Computed minimum optical phonon frequency, elastic constant C13, Young's modulus and elastic constant C44 for crystals of space group I4mm

For this table we took 8 crystals of space group I4mm and ran PET-OMat-S calculations in UPET to get their minimum optical phonon frequency, elastic constant C13, Young's modulus and elastic constant C44.

```
crystal,min. optical phonon at Γ (cm⁻¹),C13 (GPa),Young's modulus (GPa),C44 (GPa)
CoIrRu,139.4,171.62,415,212
NiCuRu,148.8,168.25,213,125
Co3Ni2W2,63.1,182.79,215,118
Fe2Co2Ni3,91.1,124.54,198,112
AlNiPt,126.1,163.07,169,101
Fe2Co2Pt3,57.0,166.36,200,97
Fe2Co2Pd3,72.8,144.52,164,90
Ni6SiS2,53.3,113.21,162,68
```

For elastic constant C13, the range ran from 113.21 GPa for Ni6SiS2 up to 182.79 GPa for Co3Ni2W2. Crystals whose elastic constant C13 was higher usually had a Young's modulus that was higher as well, with some exceptions. One exception was Co3Ni2W2 against CoIrRu. Co3Ni2W2 had the higher elastic constant C13 (182.79 GPa against 171.62 GPa), yet its Young's modulus was lower, 215 GPa against 415 GPa. Swapping one element for the next one down its group, as in Fe2Co2Ni3 124.54 GPa, Fe2Co2Pd3 144.52 GPa, Fe2Co2Pt3 166.36 GPa, raised the elastic constant C13 at each step.